Maximum gap near the Fermi level and maximum atomic spin moment of selected point defects in crystals that contain aluminium

The table below lists maximum gap near the Fermi level and maximum atomic spin moment for 12 point defects in crystals that contain aluminium, calculated with B3LYP in VASP. Before these calculations, all crystal structures were relaxed with PBEsol.

| crystal | crystal structure | defect | max. gap near the Fermi level (eV) | max. spin moment of an atom (μB) |
|---|---|---|---|---|
| AlIn5N6 | P3m1 | In vacancy (site 2 of 5), cell of 35 atoms | 1.1 | 0.54 |
| AlBP2 | P-4m2 | B interstitial, cell of 33 atoms | 1.1 | 0.13 |
| Al2Ga2InN5 | R3m | Ga vacancy (site 2 of 2), cell of 29 atoms | 1.3 | 0.52 |
| AlAs | I-4m2 | Ge-doped, −1% biaxial strain in the (001) plane, cell of 54 atoms | 1.5 | 0.18 |
| AlInP2 | P3m1 | Al vacancy, cell of 35 atoms | 1.6 | 0.12 |
| AlP | wurtzite | Al vacancy, cell of 35 atoms | 1.7 | 0.27 |
| Sr2AlSbO6 | Fm-3m | Sb vacancy, cell of 39 atoms | 3.2 | 0.56 |
| GaAlN2 | P3m1 | C-doped, cell of 36 atoms | 3.3 | 0.26 |
| GaAl3N4 | P3m1 | C-doped, +3% biaxial strain in the (0001) plane, cell of 32 atoms | 3.5 | 0.29 |
| YAlO3 | R-3c | 25% Cd | 5.5 | 0.14 |
| ScAlO3 | R3 | Zr-doped, cell of 40 atoms | 5.8 | 0.31 |
| Al2O3 | R-3c | Al vacancy, cell of 39 atoms | 6.5 | 0.51 |

Maximum gap near the Fermi level and maximum atomic spin moment show no clear relation in this table. The 4 crystals that contain oxygen have a mean maximum gap near the Fermi level of 5.2 eV, the rest a mean of 1.9 eV.